Computed band gaps: crystals that contain fluorine

For this exercise we took 10 crystals that contain fluorine and calculated their band gaps with AM05, using Quantum ESPRESSO 7.5. The results are in the table. We did not relax the structures in this step. They had already been relaxed with PBEsol. The mean atomic mass in the table was not a result of the calculations. It followed directly from the chemical formula.

| crystal | band gap (eV) | mean atomic mass (u) |
|---|---|---|
| PbClF (P4/nmm) | 3.4 | 87 |
| BiF3 (Pnma) | 5.1 | 66 |
| TaO2F (P4/mmm) | 1.5 | 58 |
| Ba2YTaF12 (C222) | 4.8 | 48 |
| Ru2NClF2 (Pmmm) | 0.0 | 48 |
| CsRbZrF6 (P3m1) | 7.1 | 47 |
| CsRbZrF6 (P-3m1) | 7.1 | 47 |
| SbF3 (Pnma) | 4.9 | 45 |
| LiNbF3 (P6_3/mmc) | 0.0 | 31 |
| Ti2NClF2 (Pmmm) | 0.0 | 31 |

Among the crystals, 3 contain chlorine. Their mean band gap was 1.1 eV, while the others had a mean band gap of 4.4 eV. In this set of crystals, the mean atomic mass told us little about the band gap. We saw no clear pattern between them.

It is worth keeping in mind that these calculations said nothing about whether every crystal here can be made. Some are known only on paper.